For 11 point defects in crystals that contain phosphorus, we calculated the change in volume per atom and distance to the site's neighbours with MACE-MPA-0, using MACE. The results are collected in the following table.

```
crystal      crystal structure                      defect  change in volume (%)  mean distance to neighbours (Å)
Al3P2N                    P3m1   O-doped, cell of 24 atoms                 6.015                           1.7763
LiFeP                   P4/nmm  Mn-doped, cell of 24 atoms                 0.517                           2.2278
Ga3AsP2                   P3m1  Fe-doped, cell of 24 atoms                -1.014                           2.3202
YAlAsP                    Pmm2                      25% Si                -1.482                           2.3591
TlSbPF                     R3m  As-doped, cell of 28 atoms                -0.716                           2.3942
CdGeP2                   I-42d  Se-doped, cell of 32 atoms                 1.100                           2.4526
Al5In2P7                   R3m  Ge-doped, cell of 42 atoms                 0.648                           2.4990
MoP2                    Cmc2_1                    8.33% Ag                 1.446                           2.5861
Al8Sb3As2P3               P3m1  Sn-doped, cell of 48 atoms                 1.274                           2.6634
Li3P                  P6_3/mmc   S-doped, cell of 24 atoms                -1.241                           2.6801
K4HgP2                    R-3m  Rb-doped, cell of 28 atoms                 1.036                           3.6702
```

Looking at the distance to the site's neighbours column, the values range from 1.7763 Å for O-doped Al3P2N up to 3.6702 Å for Rb-doped K4HgP2. The distance to the site's neighbours does not follow the change in volume per atom in any clear way in this set.